# Results for crystals that contain vanadium: Young's modulus and density

The following table gives 9 crystals that contain vanadium together with their Young's modulus and density, as obtained from MACE-MPA-0 calculations run in MACE 0.3.16.

```json
[
  {"crystal": "CaMgV2P4 (P4/mmm)", "Young's modulus (GPa)": 107, "density (g/cm³)": 3.449},
  {"crystal": "VH2 (fluorite)", "Young's modulus (GPa)": 200, "density (g/cm³)": 4.707},
  {"crystal": "TiV2WO8 (P2/m)", "Young's modulus (GPa)": 192, "density (g/cm³)": 5.742},
  {"crystal": "HfV3O8 (Immm)", "Young's modulus (GPa)": 238, "density (g/cm³)": 5.799},
  {"crystal": "VMn2Al (Heusler)", "Young's modulus (GPa)": 223, "density (g/cm³)": 6.408},
  {"crystal": "Nb2V2MoC5 (R-3m)", "Young's modulus (GPa)": 423, "density (g/cm³)": 7.171},
  {"crystal": "Ta3V3AsP5 (Cm)", "Young's modulus (GPa)": 302, "density (g/cm³)": 8.672},
  {"crystal": "VW4Si9Ge (I4mm)", "Young's modulus (GPa)": 423, "density (g/cm³)": 9.059},
  {"crystal": "Ta2V2CN3 (Fmm2)", "Young's modulus (GPa)": 309, "density (g/cm³)": 10.687}
]
```

As a rule, though not without exceptions, the crystals whose density is higher also have a higher Young's modulus. Not every pair follows this pattern. Compare Ta2V2CN3 and Nb2V2MoC5: Ta2V2CN3 has the higher density, 10.687 g/cm³ to 7.171 g/cm³, and still its Young's modulus, 309 GPa, is lower than the 423 GPa of Nb2V2MoC5. The density ranges from 3.449 g/cm³ for CaMgV2P4 up to 10.687 g/cm³ for Ta2V2CN3.

Whether all of these crystals can be made is not something these calculations can answer. Some of them exist only on paper.